### Computed formation energy, volume per atom and effective electron mass for a set of crystals that contain niobium

The following table gives the formation energy, volume per atom and effective electron mass of 6 crystals that contain niobium, as calculated in the unnamed code with r2SCAN. The mean atomic mass is taken from the formula of each crystal and was not calculated.

```
crystal     structure  formation energy (eV/atom)  mean atomic mass (u)  volume per atom (Å³)  electron mass (mₑ)
K2TaNbO6        Fm-3m                       -2.85                 44.80                  12.7                0.42
LaNb2InO7       I-4m2                       -2.84                 50.14                  16.1                0.55
Nb6PbO16         Amm2                       -2.76                 44.37                  13.0                0.62
TaNbGa2O8       I-42d                       -2.55                 45.11                  12.1                0.60
Li2NbSbO6        P4/m                       -2.19                 32.45                  11.2                0.38
Li2TaNbSe6         R3                       -0.92                 76.16                  22.3                0.53
```

Of the crystals in the table, Li2TaNbSe6 has the largest volume per atom, at 22.3 Å³, and Li2NbSbO6 has the smallest, at 11.2 Å³. The mean atomic mass and the volume per atom mostly move in the same direction. A crystal with a higher mean atomic mass usually also has a larger volume per atom. Comparing TaNbGa2O8 with Nb6PbO16 shows an exception. The mean atomic mass of TaNbGa2O8 is higher (45.11 u against 44.37 u), while its volume per atom is smaller (12.1 Å³ against 13.0 Å³).